The minimum direct gap and electron affinity of films that contain oxygen from calculation

Here we turn to 13 films that contain oxygen. Their minimum direct gap and electron affinity, as listed in the table, come from calculations with vdW-DF-C09 performed in SIESTA 5.4.2. Before these calculations, all structures were relaxed with PBEsol.

<table>
<tr><th>crystal</th><th>crystal structure</th><th>film</th><th>minimum direct gap (eV)</th><th>electron affinity (eV)</th></tr>
<tr><td>Ba2SnPbO6(100)</td><td>–</td><td>9 Å, O at the surface</td><td>0.44</td><td>5.425</td></tr>
<tr><td>Cu2O(111)</td><td>Pn-3m</td><td>9.8 Å</td><td>0.60</td><td>4.429</td></tr>
<tr><td>In2O3(100)</td><td>Pbcn</td><td>15.9 Å</td><td>0.96</td><td>5.015</td></tr>
<tr><td>GaInO3(0001)</td><td>R-3</td><td>14.1 Å</td><td>1.73</td><td>4.570</td></tr>
<tr><td>TaNbO5(010)</td><td>Cm</td><td>9.6 Å</td><td>2.06</td><td>4.056</td></tr>
<tr><td>BaZnO2(10-10)</td><td>P3_121</td><td>17.0 Å</td><td>2.17</td><td>1.591</td></tr>
<tr><td>V2CdO6(010)</td><td>C2/m</td><td>3.5 Å</td><td>2.52</td><td>5.154</td></tr>
<tr><td>YNbO4(100)</td><td>P2_1</td><td>15.3 Å</td><td>2.55</td><td>4.229</td></tr>
<tr><td>Li4TaAlO6(010)</td><td>Amm2</td><td>10.3 Å</td><td>3.41</td><td>1.985</td></tr>
<tr><td>ScAlO3(11-20)</td><td>R3c</td><td>5.1 Å</td><td>3.68</td><td>2.848</td></tr>
<tr><td>SrHfO3(100)</td><td>I4/mcm</td><td>5.7 Å</td><td>4.05</td><td>1.225</td></tr>
<tr><td>HfO2(001)</td><td>P4_2/mnm</td><td>6.4 Å</td><td>4.34</td><td>2.087</td></tr>
<tr><td>Al2O3(0001)</td><td>R-3c</td><td>10.9 Å</td><td>4.94</td><td>1.801</td></tr>
</table>

At the upper end of the minimum direct gap values stands Al2O3(0001) with 4.94 eV. The lower end is held by Ba2SnPbO6(100), with 0.44 eV. Where the electron affinity is larger, the minimum direct gap is usually smaller.

Counter to this trend, the electron affinity of ScAlO3(11-20) (2.848 eV) is larger than that of BaZnO2(10-10) (1.591 eV), and yet the minimum direct gap of ScAlO3(11-20) (3.68 eV) is larger than that of BaZnO2(10-10) (2.17 eV). Of the crystals listed, 3 contain aluminium. Their mean minimum direct gap is 4.01 eV, against 2.14 eV for the remainder.